The following table contains calculated transverse speed of sound and minimum optical phonon frequency for 14 crystals of space group Pmm2. The calculations used PBE as implemented in VASP 6.6.1.

```
crystal,transverse speed of sound (km/s),min. optical phonon at Γ (cm⁻¹)
TaMoN2,3.900,166
MnIrB4,4.028,139
Ni2SiGe,2.312,137
WMoSiN,3.057,129
FeCoNi2,3.039,122
ZrWC2,3.011,115
PtIrWMo,3.097,104
ScCuSO,3.311,87
AgIrW2,2.581,81
ScCuSeO,2.889,72
Ga4SbAsP2,2.953,60
CaMgAsBr,1.506,60
ScCuTeO,2.512,49
ZnHgSeS,1.809,35
```

Crystals with a higher minimum optical phonon frequency generally have a higher transverse speed of sound as well. Ni2SiGe departs from this tendency: its minimum optical phonon frequency is higher than that of ScCuSO (137 cm⁻¹ against 87 cm⁻¹), yet its transverse speed of sound is lower (2.312 km/s against 3.311 km/s). MnIrB4 and Ni2SiGe have nearly the same minimum optical phonon frequency (139 cm⁻¹ and 137 cm⁻¹) but clearly different values of transverse speed of sound (4.028 km/s and 2.312 km/s).